## Table of bulk modulus and lattice parameter c for crystals with the wurtzite structure

This update covers 7 crystals with the wurtzite structure, with the bulk modulus and lattice parameter c of each calculated with PBE+D4 in CP2K 2026.2.

```
crystal  bulk modulus (GPa)   c (Å)
CdSe                     49  7.0991
BP                      170  5.2459
AlP                      88  6.3245
InP                      65  6.8493
CuI                      44  7.0222
SiC                     220  5.0382
CuCl                     52  6.2693
```

None of the other crystals reaches the lattice parameter c of CdSe, which is 7.0991 Å, and none goes below that of SiC, which is 5.0382 Å. As a rough rule here, the higher the bulk modulus, the smaller the lattice parameter c. The trend does not hold for CdSe compared with CuI. With 49 GPa against 44 GPa, CdSe has the higher bulk modulus, but its lattice parameter c of 7.0991 Å is larger than that of CuI, which is 7.0222 Å.